# Computed volume per atom and density across elemental crystals

Here are 11 elemental crystals with their volume per atom and density. Every value was computed with revPBE+D3(BJ), and the runs were done in VASP.

```
crystal  structure  volume per atom (Å³)  density (g/cm³)
Si           Im-3m                  24.6             1.89
Cu          I4/mmm                  11.1             9.52
Ru             hcp                  13.3            12.62
As           Pm-3m                  19.1             6.51
Sb           Pm-3m                  28.2             7.17
Si         diamond                  19.6             2.38
Al             hcp                  15.5             2.89
Cu             fcc                  11.0             9.56
I             Fmmm                  36.1             5.84
Pd             fcc                  14.4            12.27
Ca           Pm-3m                  39.5             1.69
```

There is a general tendency for a larger volume per atom to come with a lower density, with some exceptions. Not every crystal fits, though. Sb has a volume per atom of 28.2 Å³ against 15.5 Å³ for Al, but its density, at 7.17 g/cm³, is higher than the 2.89 g/cm³ of Al.

The mean atomic mass of Sb is 121.8 u, compared with 27.0 u for Al. That heavier average is why Sb ends up denser, despite its larger volume per atom. The highest density belongs to Ru and the lowest density to Ca, with 12.62 g/cm³ and 1.69 g/cm³ respectively.